### Band gaps in crystals of space group Pm

For this comparison I took 6 crystals of space group Pm and calculated their band gaps with PBEsol, using SIESTA. I used crystal structures that had already been relaxed with r2SCAN. The mean atomic mass in the table follows from the formula alone, not from any calculation. Measured band gaps are usually larger than those calculated with PBEsol.

| crystal | band gap (eV) | mean atomic mass (u) |
|---|---|---|
| Ga2InBAs4 | 0.0 | 71 |
| ZrTi2PtSi4 | 0.0 | 62 |
| Zr2TiMoSi4 | 0.0 | 55 |
| TaNbSb2O10 | 1.0 | 48 |
| TaNb2AsO10 | 1.3 | 43 |
| Si3GeSn2N8 | 2.2 | 36 |

Crystals with a larger band gap mostly turn out to have a lower mean atomic mass.